For 13 crystals that contain tungsten, the Young's modulus, density of states near the Fermi level, elastic constant C44 and transverse speed of sound were calculated with PBEsol. The calculations were run in CP2K 2026.2, and the results are collected in the table below.

| crystal | structure | Young's modulus (GPa) | DOS within 0.2 eV of the Fermi level (states/eV per atom) | C44 (GPa) | transverse speed of sound (km/s) |
|---|---|---|---|---|---|
| WSe3 | ReO3 type | 86 | 0.68 | 16.0 | 2.3 |
| WC | wurtzite | 182 | 0.23 | 35.4 | 2.2 |
| WMoN2 | P3m1 | 217 | 0.65 | 50.4 | 2.7 |
| RuWN2 | P3m1 | 239 | 0.56 | 57.5 | 2.7 |
| AlWN2 | P3m1 | 272 | 0.66 | 71.0 | 3.4 |
| WSiO4 | I-4m2 | 223 | 0.48 | 78.7 | 3.4 |
| LiRu2W | Heusler | 259 | 0.70 | 98.5 | 2.8 |
| V2FeW | Heusler | 312 | 0.61 | 99.2 | 3.3 |
| ZrW2 | cubic Laves | 241 | 0.46 | 99.2 | 2.6 |
| HfW2 | cubic Laves | 266 | 0.41 | 110.8 | 2.5 |
| WMo | CsCl type | 375 | 0.51 | 131.1 | 3.1 |
| WB2 | P6/mmm | 420 | 0.44 | 154.1 | 3.5 |
| W2SiGe | P-6m2 | 286 | 0.33 | 199.3 | 3.0 |

- Crystals with a higher Young's modulus tend to have a higher transverse speed of sound as well.
- The tendency does not hold for HfW2 and WSiO4. Of the two, HfW2 has the higher Young's modulus, at 266 GPa compared with 223 GPa. Its transverse speed of sound, however, is lower: 2.5 km/s compared with 3.4 km/s.
- WMo and AlWN2 likewise do not follow the tendency. With 375 GPa, WMo has a higher Young's modulus than AlWN2, which reaches 272 GPa. The transverse speed of sound of WMo is nonetheless lower, at 3.1 km/s against 3.4 km/s.
- The transverse speed of sound ranges from 2.2 km/s for WC to 3.5 km/s for WB2.